### Calculated change in volume per atom and distance to the site's neighbours of point defects in crystals that contain tin

Given below are change in volume per atom and distance to the site's neighbours of 7 point defects in crystals that contain tin, as calculated with GFN1-xTB using tblite 0.8.0.

| crystal | crystal structure | defect | change in volume (%) | mean distance to neighbours (Å) |
|---|---|---|---|---|
| SiGeSn2 | R3m | 6.25% Sb | 0.248 | 2.6269 |
| SiGe4Sn | P3m1 | As-doped, cell of 36 atoms | 0.116 | 2.5467 |
| Si3Sn | Fmm2 | 25% Ga | -2.145 | 2.5395 |
| Si5GeSn4 | R3m | 6.67% P | -0.502 | 2.5262 |
| Si3Ge3Sn2 | P3m1 | 16.7% Al | 0.065 | 2.5238 |
| Si2Ge3Sn | Cm | Ga-doped, cell of 24 atoms | -0.724 | 2.5078 |
| GeSn | zinc blende | 25% Al | -4.836 | 2.4602 |

A tendency is seen: as the distance to the site's neighbours rises, the change in volume per atom mostly rises with it. The trend is not followed by Si3Sn with 25% Ga and Si3Ge3Sn2 with 16.7% Al. The distance to the site's neighbours of Si3Sn with 25% Ga is larger (2.5395 Å, against 2.5238 Å for Si3Ge3Sn2 with 16.7% Al), while the change in volume per atom of Si3Sn with 25% Ga, at -2.145 %, is smaller than the 0.065 % of Si3Ge3Sn2 with 16.7% Al. At 0.248 %, the change in volume per atom of SiGeSn2 with 6.25% Sb is the largest in the table. The smallest is that of GeSn with 25% Al, at -4.836 %.